### Results for point defects in crystals that contain copper: change in volume per atom and substitution energy

The table lists the change in volume per atom and substitution energy of 6 point defects in crystals that contain copper, calculated with PET-OMat-S in UPET.

| crystal | crystal structure | defect | change in volume (%) | substitution energy (eV) |
|---|---|---|---|---|
| In4CuAg3Te8 | P-4 | Bi-doped, cell of 32 atoms | 0.35 | 1.1 |
| CuSbS2 | Pnma | Cr-doped, cell of 32 atoms | 0.74 | 0.5 |
| Cu | fcc | As-doped, cell of 27 atoms | 1.77 | 0.2 |
| FeCu2GeS4 | I-42m | Ga-doped, cell of 32 atoms | 0.09 | -1.0 |
| SrCu2Sb2 | Cmme | Pd-doped, cell of 30 atoms | 0.42 | -1.0 |
| ScGaCu2O4 | P-3m1 | Ti-doped, cell of 32 atoms | 0.65 | -2.4 |

A clear connection between the substitution energy and the change in volume per atom is not apparent in these data. Of the crystals listed, As-doped Cu has the largest change in volume per atom, at 1.77 %, and Ga-doped FeCu2GeS4 the smallest, at 0.09 %.